# Crystals that contain strontium compared by maximum zone-centre phonon frequency without LO shift, Debye temperature and bulk modulus

The table lists the maximum zone-centre phonon frequency without LO shift, Debye temperature and bulk modulus of 14 crystals that contain strontium, all calculated with SevenNet-l3i5 in SevenNet.

| crystal | max. phonon at Γ, no LO shift (cm⁻¹) | elastic Debye temperature (K) | bulk modulus (GPa) |
|---|---|---|---|
| SrTl (CsCl type) | 69.7 | 113.12 | 25.8 |
| SrHfI2 (P-3m1) | 143.7 | 199.06 | 45.8 |
| Sr2Cu2SeSF2 (P4mm) | 293.2 | 286.17 | 60.4 |
| SrZrNi4Si4 (P4mm) | 405.0 | 348.88 | 103.0 |
| Sr2RuBiO6 (C2/m) | 622.5 | 292.99 | 124.6 |
| Sr2RuSnO6 (C2/m) | 692.1 | 393.50 | 156.1 |
| SrZr2PbO6 (Pmm2) | 704.9 | 384.51 | 118.1 |
| Sr2GePbO6 (Fm-3m) | 709.6 | 438.00 | 128.4 |
| SrCaZr2O6 (Pmm2) | 727.9 | 438.20 | 116.9 |
| Sr2ZrTiO6 (Amm2) | 734.7 | 383.54 | 124.9 |
| Sr2ZrSnO6 (Pmm2) | 741.8 | 462.46 | 134.2 |
| Sr2CaHf3O9 (P4/mmm) | 780.9 | 494.65 | 166.0 |
| Sr2TaRuO6 (C2/m) | 799.0 | 359.33 | 171.2 |
| SrZrAl2O6 (P4/mmm) | 873.5 | 700.25 | 188.2 |

Crystals with a higher bulk modulus tend to have a higher maximum zone-centre phonon frequency without LO shift as well, though not in every case. Compare Sr2RuSnO6 and SrCaZr2O6. The bulk modulus of Sr2RuSnO6 is higher (156.1 GPa against 116.9 GPa), but its maximum zone-centre phonon frequency without LO shift is lower (692.1 cm⁻¹ against 727.9 cm⁻¹). Split the table: the 10 crystals that contain oxygen average 142.9 GPa in bulk modulus, the remaining ones 58.8 GPa. SrZrAl2O6 has the highest bulk modulus in the table, 188.2 GPa, while SrTl has the lowest, 25.8 GPa.